## Films with (100) faces: band gap and ionisation energy

For 8 films with (100) faces, the table gives the band gap and ionisation energy. These are calculated values, obtained with PBEsol+D3 in GPAW. Structures were relaxed with r2SCAN first, and the properties were then calculated on those fixed structures with a different method.

```
crystal          crystal structure    film  band gap (eV)  ionisation energy (eV)
Ga5As3P2(100)                 Imm2   5.9 Å          0.321                     5.2
Ga2O3(100)                    C2/m  17.9 Å          2.176                     7.0
AlGa4As4P(100)                Imm2   6.0 Å          0.337                     5.2
Ga2InSbAs2(100)               Imm2   6.3 Å          0.243                     4.7
SiC(100)                      Pmma   9.0 Å          0.184                     4.3
Mg5Te3Se2(100)                C2/m  18.3 Å          1.155                     5.1
Cd5SeS4(100)                  Imm2   8.3 Å          1.604                     6.0
AlGa4Sb5(100)                 Imm2   4.3 Å          1.048                     4.9
```

Of all entries, Ga2O3(100) has the largest band gap (2.176 eV) and SiC(100) has the smallest band gap (0.184 eV). By and large, the ionisation energy and the band gap rise together here: where the ionisation energy is higher, the band gap is usually larger too.

The trend does not hold for Ga5As3P2(100) compared with AlGa4Sb5(100). Although Ga5As3P2(100) has the higher ionisation energy, 5.2 eV against 4.9 eV, its band gap of 0.321 eV is smaller than the 1.048 eV of AlGa4Sb5(100). A similar ionisation energy does not guarantee a similar band gap. Compare AlGa4As4P(100) (5.2 eV, 0.337 eV) with Mg5Te3Se2(100) (5.1 eV, 1.155 eV). If you separate out the 3 crystals that contain arsenic, their mean band gap comes to 0.300 eV. The remaining crystals have a mean of 1.233 eV.